**Table of volume per atom and density for crystals of two elements**

For 12 crystals of two elements, the table gives the volume per atom and density as calculated with PBE in VASP 6.6.1. Unlike the other columns, the mean atomic mass is not a calculated result but follows from the formula.

| crystal | mean atomic mass (u) | volume per atom (Å³) | density (g/cm³) |
|---|---|---|---|
| NaB2 (P6/mmm) | 15 | 11.5 | 2.2 |
| RuSi (WC type) | 65 | 13.5 | 7.9 |
| Mg2O (R-3m) | 22 | 13.7 | 2.6 |
| Be2S (I4cm) | 17 | 14.1 | 2.0 |
| Rh2Re (P6/mmm) | 131 | 14.4 | 15.1 |
| Ga2P (P6_3/mmc) | 57 | 17.7 | 5.3 |
| MoGe5 (P4/mmm) | 77 | 18.2 | 7.0 |
| Zr2S3 (Cm) | 56 | 19.7 | 4.7 |
| Sc2Cu3 (Pm-3m) | 56 | 20.5 | 4.6 |
| La3N2 (Immm) | 89 | 22.5 | 6.6 |
| Ta4Sb (I4/mmm) | 169 | 23.8 | 11.8 |
| CaSb4 (P6/mmm) | 105 | 33.7 | 5.2 |

Of all entries, Rh2Re shows the highest density (15.1 g/cm³), while Be2S shows the lowest density (2.0 g/cm³). Crystals with a higher mean atomic mass mostly have a higher density as well. Compare CaSb4 and RuSi. The mean atomic mass of CaSb4 is higher, 105 u against 65 u, but its density is lower: 5.2 g/cm³ against 7.9 g/cm³. Although the atoms of CaSb4 are heavier than those of RuSi, they occupy more space: 33.7 Å³ per atom compared with 13.5 Å³. Density is mean atomic mass over volume per atom, so this difference in volume makes CaSb4 the less dense crystal.